**The band gap, effective electron mass and effective hole mass of crystals that contain sulfur**

Calculations with PBE in VASP 6.6.1 supplied the band gap, effective electron mass and effective hole mass for the 9 crystals that contain sulfur listed here. The column for mean atomic mass stands apart from the others, since it is obtained from the formula alone.

| crystal | band gap (eV) | mean atomic mass (u) | electron mass (mₑ) | hole mass (mₑ) |
|---|---|---|---|---|
| Li3PSe2S2 (P-42m) | 1.900 | 34.23 | 1.28 | 1.88 |
| Ta2S5 (Pmmn) | 1.103 | 74.60 | 1.06 | 1.09 |
| MgPbS2 (P3m1) | 1.248 | 73.91 | 0.50 | 0.69 |
| Mg2Pb3Se2S3 (R3m) | 0.362 | 92.43 | 0.32 | 0.23 |
| Mg5Te2S3 (I-4m2) | 1.937 | 47.29 | 0.23 | 0.72 |
| ScAl3Ga4S12 (R3) | 1.268 | 39.48 | 0.20 | 1.08 |
| Zr3HfS8 (Pmm2) | 0.871 | 59.05 | 0.19 | 0.40 |
| Ga2Se2S (P1) | 1.084 | 65.89 | 0.17 | 0.39 |
| MgCd2Te2S (Imm2) | 0.871 | 89.40 | 0.11 | 0.25 |

Among these crystals, Mg5Te2S3 has the largest band gap, at 1.937 eV, and Mg2Pb3Se2S3 the smallest, at 0.362 eV. Crystals with a larger band gap tend, on the whole, to have a larger effective hole mass as well. The trend fails for Mg5Te2S3 against Ta2S5: Mg5Te2S3 leads in band gap (1.937 eV against 1.103 eV), but its effective hole mass is smaller (0.72 mₑ against 1.09 mₑ).

Measured band gaps are usually larger than those obtained with PBE. Whether all of these crystals can be prepared is not something these calculations can settle, and several of them have so far existed only in theory.